Computed maximum zone-centre phonon frequency without LO shift, elastic constant C44 and minimum optical phonon frequency for crystals that contain scandium

We calculated the maximum zone-centre phonon frequency without LO shift, elastic constant C44 and minimum optical phonon frequency of 16 crystals that contain scandium with rigid-ion Morse, using LAMMPS 22 Jul 2025, and collected the results in the table below.

```
crystal     structure  max. phonon at Γ, no LO shift (cm⁻¹)  C44 (GPa)  min. optical phonon at Γ (cm⁻¹)
Sc2O3            R-3c                                 755.0     111.75                           257.92
ScAlO3            R-3                                 844.0     102.39                           239.11
ScAl3O6            R3                                 877.8     100.21                           238.66
ScFeO3            R32                                 815.5     114.58                           220.52
Mg2ScAl3O8       R-3m                                 902.6      71.71                           191.00
Mg2Sc3AlO8       R-3m                                 791.8      69.07                           180.97
MgSc4ZnO8       F-43m                                 740.3      83.64                           176.90
SrSc2TiO6          R3                                 806.5      70.33                           134.41
MgSc2O4           R3m                                 867.3      64.96                           125.29
Sc2ZnO4           R3m                                 882.5      70.51                           117.60
Sc2ZnGeO6       P-6m2                                 838.8      71.73                            82.62
Sc2CoSnO6       P-6m2                                 748.3      54.23                            65.79
Sc2ZnSnO6       P-6m2                                 751.9      55.69                            65.79
LiScO2       P4_12_12                                 804.5      19.88                            45.83
Sc2Ti2O7        Fd-3m                                 897.5      50.37                          -119.58
Sc2Sn2O7        Fd-3m                                 904.6      74.38                          -133.96
```

Ordering the crystals by rising elastic constant C44 puts them roughly in order of rising minimum optical phonon frequency too. The tendency does not hold for Sc2Sn2O7 and MgSc2O4. With 74.38 GPa, Sc2Sn2O7 has a higher elastic constant C44 than MgSc2O4 (64.96 GPa), while its minimum optical phonon frequency, -133.96 cm⁻¹, is lower than that of MgSc2O4 (125.29 cm⁻¹). The range of elastic constant C44 runs from 19.88 GPa for LiScO2 up to 114.58 GPa for ScFeO3. The table lists imaginary frequencies as negative numbers. A structure with one of them is not stable in this form.